Crystals of space group R3 that contain oxygen: Young's modulus and elastic constant C33

We have now calculated the Young's modulus and elastic constant C33 for 9 crystals of space group R3 that contain oxygen, using SevenNet-0 in SevenNet, and the results are collected in the table.

```json
[
  {"crystal": "AlGa3O6", "Young's modulus (GPa)": 225.01, "C33 (GPa)": 333.1},
  {"crystal": "ScTiAl2O6", "Young's modulus (GPa)": 211.14, "C33 (GPa)": 247.0},
  {"crystal": "Mg2HfSiO6", "Young's modulus (GPa)": 209.48, "C33 (GPa)": 221.7},
  {"crystal": "HfCd2SnO6", "Young's modulus (GPa)": 176.18, "C33 (GPa)": 187.7},
  {"crystal": "LuYSc2O6", "Young's modulus (GPa)": 171.95, "C33 (GPa)": 168.4},
  {"crystal": "Li4TaNb2BiO12", "Young's modulus (GPa)": 141.41, "C33 (GPa)": 185.7},
  {"crystal": "MgZnSn2O6", "Young's modulus (GPa)": 136.88, "C33 (GPa)": 194.2},
  {"crystal": "LiInSn2O6", "Young's modulus (GPa)": 133.43, "C33 (GPa)": 150.8},
  {"crystal": "Ba3Mg2CdB3O9F3", "Young's modulus (GPa)": 67.37, "C33 (GPa)": 120.4}
]
```

AlGa3O6 comes out on top for Young's modulus with 225.01 GPa, while Ba3Mg2CdB3O9F3 sits at the bottom with 67.37 GPa. Where the Young's modulus is higher, the elastic constant C33 is usually higher too. Compare LuYSc2O6 with MgZnSn2O6. The Young's modulus is higher for LuYSc2O6 (171.95 GPa against 136.88 GPa), but the elastic constant C33 of LuYSc2O6 is lower (168.4 GPa against 194.2 GPa).